Using VASP 6.6.1 at the PBE level, we obtain the density and volume per atom of 15 crystals of space group Im-3m, listed in the table.

```
crystal  density (g/cm³)  volume per atom (Å³)
Ba4Y                 3.2                 66.44
Na3Mo                2.1                 32.85
Ho4Ti                7.2                 32.66
Bi4O                10.2                 27.77
SnSe4                5.2                 27.49
CoBr4                4.7                 26.86
In3As                6.5                 26.68
BiS4                 4.3                 25.89
WSe4                 7.1                 23.41
ZrSe3                6.1                 22.39
Hf3SnS4              9.3                 17.50
PbB4                 5.1                 16.32
TaF4                 7.5                 11.40
Nb3B5                6.4                 10.84
LaB6                 5.0                  9.60
```

The density spans from 2.1 g/cm³ for Na3Mo to 10.2 g/cm³ for Bi4O. Comparing the density with the volume per atom, we see no consistent pattern. To obtain the density in g/cm³, the protocol divides the mean atomic mass in u by the volume per atom in Å³ and multiplies by 1.6605. As a rule, PBE yields volumes a little above the measured ones and densities a little below them.